# Point defects in crystals that contain tungsten: substitution energy and change in volume per atom

Below are substitution energy and change in volume per atom of 10 point defects in crystals that contain tungsten. All values were calculated with SevenNet-l3i5+D3(BJ) in SevenNet 0.13.0.

```
crystal,crystal structure,defect,substitution energy (eV),change in volume (%)
WMoTeS3,P3m1,"Fe-doped, cell of 24 atoms",1.0,-0.26
W2Mo2Te3S5,P3m1,"Sb-doped, cell of 36 atoms",0.2,-0.22
W4Te3Se5,P3m1,"Sb-doped, cell of 36 atoms",0.4,-0.04
WSeS,P-6m2,"Br-doped, cell of 48 atoms",0.3,0.20
W3MoTe2Se6,Pmm2,"I-doped, cell of 24 atoms",0.0,0.70
W3MoS8,P-6m2,"Sc-doped, cell of 48 atoms",-0.4,1.16
WMo3Se4S4,R3m,"Sb-doped, cell of 24 atoms",1.4,1.20
WMoSe2S2,P-6m2,"Te-doped, cell of 24 atoms",0.9,1.40
WMoTe2S2,P3m1,"Bi-doped, cell of 24 atoms",0.9,1.66
WS2,P6_3/mmc,"Gd-doped, cell of 24 atoms",-0.1,3.61
```

Sorting by the substitution energy leaves the change in volume per atom without a clear pattern. The largest change in volume per atom belongs to Gd-doped WS2 (3.61 %), the smallest to Fe-doped WMoTeS3 (−0.26 %).

Neutral defects only. Atoms are exchanged with the pure elements.